## Point defects in crystals that contain silicon: change in volume per atom and distance to the site's neighbours

The table holds calculated change in volume per atom and distance to the site's neighbours for 8 point defects in crystals that contain silicon. The method was MACE-MPA-0, and the program was MACE.

\begin{tabular}{lrrrr}
\hline
crystal & crystal structure & defect & change in volume (\%) & mean distance to neighbours (Å) \\
\hline
Si3Ge13 & P3m1 & 7.69\% As & 0.3 & 2.488 \\
TiSiC2 & R3m & 7.14\% P & 3.1 & 2.322 \\
Si2GeN4 & P2\_1/m & S-doped, cell of 28 atoms & 3.6 & 2.147 \\
Si3Ge2SnN8 & Pm & 11.1\% In & 2.8 & 2.127 \\
Si13Ge3 & R3m & C-doped, cell of 32 atoms & -3.4 & 2.071 \\
Zn4Si3GeN8 & P-4 & Al-doped, cell of 32 atoms & -0.4 & 1.947 \\
ZrSiO4 & I4\_1/a & Ga-doped, cell of 60 atoms & 1.4 & 1.862 \\
Si2GeO6 & C2 & 25\% Al & 6.1 & 1.756 \\
\hline
\end{tabular}

Si3Ge13 with 7.69% As has the largest distance to the site's neighbours in the table, 2.488 Å. The smallest distance to the site's neighbours belongs to Si2GeO6 with 25% Al, with 1.756 Å. Compare the distance to the site's neighbours with the change in volume per atom. No clear pattern appears.